The following table reports calculated density of states near the Fermi level and surface energy for 20 films that contain tantalum. The calculations were made with PBEsol, and Quantum ESPRESSO was used throughout.

| crystal | crystal structure | film | DOS within 0.2 eV of the Fermi level (states/eV per atom) | surface energy (J/m²) |
|---|---|---|---|---|
| TaVH(010) | Cm | 8.0 Å | 0.839 | 2.883 |
| Ta2NbN3(010) | Amm2 | 4.4 Å | 0.971 | 3.427 |
| TaAl2Pt(010) | Pmc2_1 | 11.3 Å | 0.777 | 2.502 |
| TaIrSi(010) | Pnma | 7.6 Å | 0.672 | 3.179 |
| TaP(11-20) | WC type | 16.4 Å | 0.365 | 2.875 |
| TaWN2(100) | Pmn2_1 | 4.6 Å | 0.331 | 1.711 |
| TiTaSi4(010) | Amm2 | 7.1 Å | 0.465 | 2.016 |
| TaHgS2(11-20) | R-3m | 5.0 Å | 0.263 | 0.712 |
| TaC(11-20) | WC type | 10.6 Å | 0.608 | 2.874 |
| Ta2W(100) | Fmmm | 6.4 Å | 1.433 | 3.594 |
| TiTaC2(110) | P4/mmm | 8.8 Å | 0.243 | 1.777 |
| HfTa2C3(110) | I4/mmm | 4.5 Å | 0.358 | 2.057 |
| Ta2NbSi6(001) | C222 | 6.6 Å | 0.822 | 2.631 |
| TaSi2(0001) | P6_222 | 13.1 Å | 0.638 | 2.615 |
| TaNbRu2(100) | P2/m | 9.0 Å | 0.594 | 2.467 |
| TiTa2Nb2N5(100) | C2/m | 6.9 Å | 0.438 | 2.030 |
| Ta2Co9W(0001) | R-3m | 6.1 Å | 1.496 | 3.154 |
| TaNbC2(11-20) | P-6m2 | 3.7 Å | 0.308 | 2.355 |
| YTaBe2Si2(11-20) | P-3m1 | 7.4 Å | 0.504 | 1.798 |
| TaNbMo2(110) | Heusler | 6.8 Å | 1.144 | 3.028 |

Of the crystals in the table, Ta2W(100) has the highest surface energy, at 3.594 J/m², and TaHgS2(11-20) the lowest, at 0.712 J/m². A tendency is apparent: the surface energy is mostly higher in those crystals where the density of states near the Fermi level is higher. The tendency does not hold for TaAl2Pt(010) and TaP(11-20). With a density of states near the Fermi level of 0.777 states/eV per atom, TaAl2Pt(010) lies above TaP(11-20) at 0.365 states/eV per atom, yet the surface energy of TaAl2Pt(010) is lower, with 2.502 J/m² against 2.875 J/m². The 3 crystals that contain titanium have a mean surface energy of 1.941 J/m², while the remaining crystals have a mean of 2.580 J/m².